The table holds the estimated Vickers hardness, transverse speed of sound and density of 11 crystals of space group P-43m. All values are my own calculations with SevenNet-l3i5, run in SevenNet.

\begin{tabular}{lrrr}
\hline
crystal & estimated Vickers hardness (GPa) & transverse speed of sound (km/s) & density (g/cm³) \\
\hline
B4PN3 & 29.6 & 7.6 & 3.4 \\
AlB3P4 & 12.9 & 5.4 & 2.9 \\
GaAl3N4 & 16.1 & 5.2 & 3.9 \\
Al3InN4 & 14.2 & 4.6 & 4.4 \\
Si4GeC3 & 11.2 & 4.6 & 3.6 \\
Al4P3N & 5.4 & 3.8 & 2.5 \\
Ga3InN4 & 11.6 & 3.5 & 6.2 \\
AlIn3N4 & 9.0 & 3.1 & 6.1 \\
GaIn3N4 & 8.5 & 2.9 & 6.5 \\
In4P3N & 4.1 & 2.3 & 5.1 \\
Ga3InSb4 & 2.5 & 1.7 & 5.4 \\
\hline
\end{tabular}

The highest density here belongs to GaIn3N4, at 6.5 g/cm³. At the other end is Al4P3N, with 2.5 g/cm³. On the whole, the density is lower where the transverse speed of sound is higher.

Compare GaAl3N4 with Al4P3N: the first has the higher transverse speed of sound (5.2 km/s against 3.8 km/s) and still the higher density (3.9 g/cm³ against 2.5 g/cm³). Ga3InN4 and In4P3N likewise break the pattern. Of the two, Ga3InN4 has the higher transverse speed of sound, 3.5 km/s against 2.3 km/s for In4P3N. Even so, the density I obtained for Ga3InN4, 6.2 g/cm³, is higher than the 5.1 g/cm³ of In4P3N.